The minimum direct gap and electron affinity of films that contain phosphorus

The table below gives the minimum direct gap and electron affinity of 10 films that contain phosphorus, calculated with HSE06@PBE in GPAW 26.7.0. The structures used had previously been relaxed with PBEsol.

| crystal | crystal structure | film | minimum direct gap (eV) | electron affinity (eV) |
|---|---|---|---|---|
| AlGaIn2P4(010) | Cm | 4.0 Å | 2.786 | 3.48 |
| Al2InAsP2(100) | Imm2 | 4.0 Å | 2.761 | 3.39 |
| MgSiP2(010) | Pna2_1 | 8.1 Å | 2.411 | 3.77 |
| GaP(110) | – | 10 Å, P at the surface | 2.367 | 4.17 |
| Al2AsP(11-20) | R3m | 17.7 Å | 2.143 | 4.23 |
| ZnGaPS(11-20) | R3m | 5.7 Å | 2.022 | 4.27 |
| Al2GaP3(11-20) | P3m1 | 5.8 Å | 1.282 | 4.92 |
| AlGa2As2P(11-20) | P3m1 | 5.9 Å | 1.184 | 4.74 |
| AlGa2P2N(100) | Imm2 | 5.4 Å | 1.093 | 4.53 |
| Ga2AsP(100) | Pmn2_1 | 5.9 Å | 0.857 | 4.71 |

There is a general tendency for a larger electron affinity to be accompanied by a smaller minimum direct gap. The tendency does not hold for Al2GaP3(11-20) and AlGa2P2N(100). Here the crystal with the larger electron affinity, Al2GaP3(11-20) (4.92 eV against 4.53 eV), has the larger minimum direct gap (1.282 eV against 1.093 eV). The minimum direct gap ranges from 0.857 eV for Ga2AsP(100) to 2.786 eV for AlGaIn2P4(010). Taking the 7 crystals that contain gallium separately gives a mean minimum direct gap of 1.656 eV, while the remaining crystals average 2.438 eV.